Values of effective electron mass, effective hole mass and minimum direct gap for 9 crystals that contain germanium. They were calculated in VASP with rev-vdW-DF2. The mean atomic mass is not a calculated result. It follows from the formula.

```
crystal    structure  electron mass (mₑ)  hole mass (mₑ)  minimum direct gap (eV)  mean atomic mass (u)
Ge2Bi2Te5      P-3m1                0.13             0.1                      0.5                   133
CdGe2I6        P-3m1                0.63             1.2                      2.0                   113
Ge4TeSe3      Cmc2_1                0.21             0.3                      0.7                    82
ZnGeSeS        P-6m2                0.18             0.7                      0.5                    62
Ge4SeS3         Imm2                0.26             0.1                      0.8                    58
GeSnO2          Aem2                0.43             1.1                      2.1                    56
Ge3Bi2O9      P6_3/m                0.94             1.5                      2.9                    56
ZrGeO3          I4/m                0.46             1.7                      2.0                    42
GeH            P-3m1                0.05             0.1                      0.7                    37
```

Mean minimum direct gap: 2.3 eV for the 3 crystals that contain oxygen, 0.9 eV for the rest. The minimum direct gap follows the effective electron mass in most cases. A larger effective electron mass tends to mean a larger minimum direct gap. Compare ZnGeSeS with GeH. ZnGeSeS has the larger effective electron mass (0.18 mₑ against 0.05 mₑ), but its minimum direct gap is smaller (0.5 eV against 0.7 eV).